Table of crystals that contain tungsten with computed mean nearest-neighbour distance and minimum optical phonon frequency

We computed mean nearest-neighbour distance and minimum optical phonon frequency with PBE in the unnamed plane-wave code for 15 crystals that contain tungsten, and the table gives the results.

| crystal | structure | mean nearest-neighbour distance (Å) | min. optical phonon at Γ (cm⁻¹) |
|---|---|---|---|
| WSO6 | P4mm | 1.609 | -159 |
| TiWO5 | Amm2 | 1.890 | -369 |
| In2WO6 | P4_2/mnm | 1.987 | 59 |
| W2MoN3 | I4/mmm | 2.133 | -102 |
| Ba2CaWO6 | I4/m | 2.152 | 19 |
| WMoN2 | P6_3/mmc | 2.177 | 75 |
| Ta3Al2W3C4 | P-3m1 | 2.269 | 44 |
| WSe3 | P6/mmm | 2.477 | -91 |
| VWSe4 | Cmmm | 2.482 | -31 |
| CoWSi2 | P4/mmm | 2.548 | 48 |
| Ru2W | P-3m1 | 2.616 | -88 |
| W3Si4Ge2 | C2/m | 2.625 | 107 |
| Ti2V2WMo | C2/m | 2.694 | 136 |
| W5Mo2 | Fmmm | 2.747 | 55 |
| HfW2 | cubic Laves | 2.849 | 128 |

At one end of the minimum optical phonon frequency range we find Ti2V2WMo with 136 cm⁻¹, and at the other end TiWO5 with -369 cm⁻¹. The mean nearest-neighbour distance and the minimum optical phonon frequency tend to go up together: where the mean nearest-neighbour distance is larger, the minimum optical phonon frequency is mostly higher as well. The tendency does not hold for Ru2W compared with In2WO6. Although the mean nearest-neighbour distance of Ru2W is larger, at 2.616 Å against 1.987 Å, its minimum optical phonon frequency of -88 cm⁻¹ is lower than the 59 cm⁻¹ of In2WO6. Averaged over the 4 crystals that contain oxygen, the minimum optical phonon frequency is -112 cm⁻¹, compared with 26 cm⁻¹ for the rest. A quick reading tip for the table: negative entries are imaginary frequencies, and any imaginary frequency tells us this form of the structure is not stable. Keep in mind that some of these crystals exist only on paper, and calculations like these cannot show whether all of them can be made.